# Crystals that contain thallium: elastic constant C12 and longitudinal speed of sound

The table lists the elastic constant C12 and longitudinal speed of sound of 9 crystals that contain thallium, calculated with MACE-MPA-0 in MACE 0.3.16.

\begin{tabular}{lrrr}
\hline
crystal & structure & C12 (GPa) & longitudinal speed of sound (km/s) \\
\hline
Ba2TlRuO6 & Fm-3m & 76 & 4.83 \\
Tl2CdSe2O6 & R-3m & 46 & 3.19 \\
TlCuS2 & P-4m2 & 30 & 3.54 \\
TlCuSe2 & P-4m2 & 27 & 2.93 \\
Y2InTl5 & I4/mmm & 26 & 2.82 \\
TlCuTe2 & P-4m2 & 23 & 2.76 \\
ScTlTeSe & R3m & 15 & 3.07 \\
GdTlTeSe & R3m & 13 & 2.75 \\
CsTlI2 & P4/mmm & 6 & 1.93 \\
\hline
\end{tabular}

Of all the crystals listed, Ba2TlRuO6 has the highest elastic constant C12 (76 GPa) and CsTlI2 the lowest (6 GPa). On the whole, the longitudinal speed of sound is higher where the elastic constant C12 is higher. The tendency does not hold for Y2InTl5 and ScTlTeSe: Y2InTl5 has the higher elastic constant C12, 26 GPa against 15 GPa, but a lower longitudinal speed of sound, 2.82 km/s against 3.07 km/s. For TlCuS2 30 GPa, TlCuSe2 27 GPa, TlCuTe2 23 GPa, where a single element moves down its group, the elastic constant C12 falls every time.